Here are 7 crystals that contain selenium. Their band gap, effective hole mass and formation energy were calculated with PBEsol in CP2K. Some of these crystals exist only on paper, and calculations of this kind can't show which of them can be made.

| crystal | band gap (eV) | hole mass (mₑ) | formation energy (eV/atom) |
|---|---|---|---|
| MgZn2Se3 (I-4m2) | 1.4 | 0.283 | −0.796 |
| CsLuSe2 (R-3m) | 1.7 | 0.365 | −1.670 |
| MgCd3Se2S2 (P3m1) | 0.8 | 0.320 | −0.763 |
| RbLiSe (P4/nmm) | 2.2 | 0.870 | −1.183 |
| Li2TaNbSe6 (R3) | 0.4 | 0.315 | −0.735 |
| Cd4Te2SeS (Amm2) | 0.3 | 0.120 | −0.454 |
| YCuSeO (R3m) | 0.8 | 0.231 | −1.779 |

Where the effective hole mass is larger, the band gap is mostly larger as well. MgCd3Se2S2 and MgZn2Se3 go against this: MgCd3Se2S2 has the larger effective hole mass (0.320 mₑ vs 0.283 mₑ), yet its band gap is smaller (0.8 eV vs 1.4 eV). RbLiSe has the largest effective hole mass (0.870 mₑ), Cd4Te2SeS the smallest (0.120 mₑ).